Films with (001) faces: mean nearest-neighbour distance and surface energy

We calculated the mean nearest-neighbour distance and surface energy of 8 films with (001) faces with PET-OMAD-S, using UPET 0.3.1. The table collects the results.

| crystal | crystal structure | film | mean nearest-neighbour distance (Å) | surface energy (J/m²) |
|---|---|---|---|---|
| RbCl(001) | rock salt | 16.4 Å | 3.25 | 0.1 |
| Na(001) | Pm-3n | 4.1 Å | 3.34 | 0.2 |
| LiZn(001) | Fd-3m | 4.5 Å | 2.63 | 0.9 |
| ScN(001) | rock salt | 15.7 Å | 2.20 | 1.4 |
| ZrSi2(001) | Fddd | 11.2 Å | 2.57 | 1.7 |
| VAs(001) | Pnma | 9.4 Å | 2.43 | 1.8 |
| TiSi2(001) | Cmcm | 3.6 Å | 2.45 | 1.9 |
| CoSi(001) | P2_13 | 8.9 Å | 2.27 | 2.2 |

The surface energy ranges from 0.1 J/m² for RbCl(001) up to 2.2 J/m² for CoSi(001). Crystals with a larger mean nearest-neighbour distance mostly have a lower surface energy. ScN(001) and TiSi2(001) are one counterexample. The mean nearest-neighbour distance of TiSi2(001) (2.45 Å) is larger than that of ScN(001) (2.20 Å), but the surface energy of TiSi2(001) (1.9 J/m²) is higher than that of ScN(001) (1.4 J/m²). If we group by whether the crystals contain silicon, the 3 that do average 1.9 J/m² in surface energy, and the others 0.9 J/m².